## Calculated values of mean nearest-neighbour distance, net spin moment per atom and density: crystals of space group P3m1 that contain nickel

The table lists the mean nearest-neighbour distance, net spin moment per atom and density of 9 crystals of space group P3m1 that contain nickel, calculated with PBE in the unnamed plane-wave code. No calculation is needed for the mean atomic mass, which is determined by the formula.

\begin{tabular}{lrrrr}
\hline
crystal & mean nearest-neighbour distance (Å) & net moment per atom (μB) & density (g/cm³) & mean atomic mass (u) \\
\hline
CoNiPt & 2.52 & 0.9 & 13.47 & 104.24 \\
Ni2Au4Pd3Sb3 & 2.59 & 0.1 & 10.90 & 132.48 \\
Co6Ni5Rh & 2.47 & 1.2 & 9.21 & 62.50 \\
Co6Ni5Cu & 2.47 & 1.1 & 8.97 & 59.22 \\
MnCo6Ni5 & 2.46 & 1.1 & 8.94 & 58.50 \\
FeCo6Ni5 & 2.47 & 1.3 & 8.89 & 58.58 \\
FeCoNi & 2.50 & 1.6 & 8.57 & 57.82 \\
V3Co2NiSi3 & 2.34 & 0.1 & 5.62 & 45.96 \\
Al7Co4Ni3 & 2.45 & 0.3 & 5.54 & 42.91 \\
\hline
\end{tabular}

The highest density here belongs to CoNiPt (13.47 g/cm³), and the lowest to Al7Co4Ni3 (5.54 g/cm³). On the whole, the mean atomic mass tends to be higher where the density is higher. CoNiPt and Ni2Au4Pd3Sb3 run against this trend. The density of CoNiPt is higher (13.47 g/cm³ versus 10.90 g/cm³), while its mean atomic mass is lower (104.24 u versus 132.48 u). The lower density of Ni2Au4Pd3Sb3 compared with CoNiPt, despite its heavier atoms, comes from its larger volume per atom, 20.177 Å³ against 12.854 Å³. As density is mean atomic mass over volume per atom, this accounts for the difference.